## Computed formation energy, density, volume per atom and Young's modulus for crystals that contain silver

Calculations with PBEsol in the unnamed plane-wave code gave the formation energy, density, volume per atom and Young's modulus of 13 crystals that contain silver, which are collected in the table below. The calculations said nothing about whether all of these crystals could be made. Several of them had only been proposed on paper.

```
crystal        structure  formation energy (eV/atom)  density (g/cm³)  volume per atom (Å³)  Young's modulus (GPa)
AlAgHg2S4          I-42m                       -0.48             6.01                 22.92                  49.45
GaCd2AgS4          I-42m                       -0.59             4.83                 22.79                  53.49
Y2ScCu2AgO6           C2                       -2.36             5.27                 14.55                 101.31
CuAg2PS4             I-4                       -0.24             4.73                 19.26                  44.85
AlGa2Ag3Se6           C2                       -0.43             5.51                 24.21                  49.36
CuAgSi4P6             Cm                       -0.18             3.53                 18.38                 124.31
TiZnCuAgS4           I-4                       -0.72             4.37                 19.61                  45.67
VAg3              P4/mmm                        0.22             9.77                 15.92                 113.92
ZnAg2GeTe2Se2         P1                       -0.20             5.95                 26.76                  46.91
InAg5                R32                       -0.05            10.45                 17.33                  80.26
ZnAg           CsCl type                       -0.06             9.51                 15.13                  78.68
Ta3AgPtW3           Pmmm                        0.05            17.76                 16.33                 207.27
GaAg2Au            P-6m2                       -0.05            12.09                 16.57                  90.03
```

The Young's modulus ranged from 44.85 GPa for CuAg2PS4 to 207.27 GPa for Ta3AgPtW3. On the whole, where the Young's modulus was higher, the volume per atom was smaller. Compared with ZnAg, CuAgSi4P6 had a higher Young's modulus, 124.31 GPa against 78.68 GPa, and yet a larger volume per atom, 18.38 Å³ against 15.13 Å³, contrary to the tendency. The 4 crystals that contain sulfur had a mean Young's modulus of 48.37 GPa, compared with 99.12 GPa for the others.